## Computed volume per atom and density for a set of crystals that contain silicon

For 17 crystals that contain silicon, the volume per atom and density were calculated with PET-MAD-S 1.6, using UPET, and are listed below. The mean atomic mass is taken from the formula, not calculated.

```
crystal       structure  volume per atom (Å³)  mean atomic mass (u)  density (g/cm³)
SiSe2             I-42d                  26.1                  62.0             3.94
ScAuSi            P-6m2                  17.7                  90.0             8.43
Nb3Si        Cu3Au type                  16.8                  76.7             7.57
Si5Sn              C2/m                  22.3                  43.2             3.21
Ni2SiGe          P2_1/m                  12.6                  54.5             7.17
Si2GeC           Pmn2_1                  14.7                  35.2             3.97
MgSiP2            I-42d                  21.0                  28.6             2.26
Li2Si2O5           Ccc2                  11.2                  16.7             2.46
HfSi3GeSnN8          Pm                  12.5                  40.4             5.36
Ni4Si3Ge             Pm                  12.3                  49.0             6.62
Ti3SiO8            C222                  10.6                  25.0             3.92
SiGe3             P-6m2                  22.2                  61.5             4.61
SiGeO4           C222_1                  14.4                  27.5             3.17
Si4Se7S              C2                  25.7                  58.1             3.76
Cs2SiCl2F4       I4/mmm                  22.8                  49.0             3.57
Si3Sn5            P-43m                  29.3                  84.7             4.81
Zn2SiO4           I-42d                  11.3                  31.8             4.68
```

As a tendency, the crystals with the higher mean atomic masses also have the larger volumes per atom. Compared with MgSiP2, Ni4Si3Ge has a higher mean atomic mass (49.0 u against 28.6 u) but a volume per atom that is smaller (12.3 Å³ against 21.0 Å³). This pair runs against the tendency. ScAuSi and Si4Se7S form another exception. Of the two, ScAuSi has the higher mean atomic mass, 90.0 u against 58.1 u, but its volume per atom of 17.7 Å³ is smaller than the 25.7 Å³ of Si4Se7S. Of all entries, Si3Sn5 has the largest volume per atom (29.3 Å³) and Ti3SiO8 the smallest volume per atom (10.6 Å³). The mean volume per atom is 11.9 Å³ among the 4 crystals that contain oxygen and 19.7 Å³ among the others.